Density of states near the Fermi level and work function for films that contain hafnium

VASP calculations with r2SCAN give the density of states near the Fermi level and work function listed here for 7 films that contain hafnium. Atomic positions and cells were first relaxed with LDA.

```
crystal        crystal structure                     film  DOS within 0.2 eV of the Fermi level (states/eV per atom)  work function (eV)
HfTiAg(001)                    –  12 Å, Hf at the surface                                                        1.0                4.14
HfNbN2(11-20)              P-3m1                    7.5 Å                                                        0.6                4.12
ZrHf3N4(100)                Imm2                    6.2 Å                                                        0.5                4.05
HfTiN2(010)                 C2/m                    7.7 Å                                                        0.5                3.34
Hf2CN(10-10)               P-3m1                   10.9 Å                                                        0.4                3.48
HfTi5N6(100)                C2/m                    4.5 Å                                                        0.4                3.13
ZrHf2C3(001)                Immm                    9.8 Å                                                        0.3                3.44
```

The largest work function belongs to HfTiAg(001) (4.14 eV), the smallest to HfTi5N6(100) (3.13 eV). A larger work function is mostly found in crystals whose density of states near the Fermi level is higher. An exception: HfTiN2(010) has a higher density of states near the Fermi level than Hf2CN(10-10) (0.5 states/eV per atom against 0.4 states/eV per atom), while its work function is smaller (3.34 eV against 3.48 eV).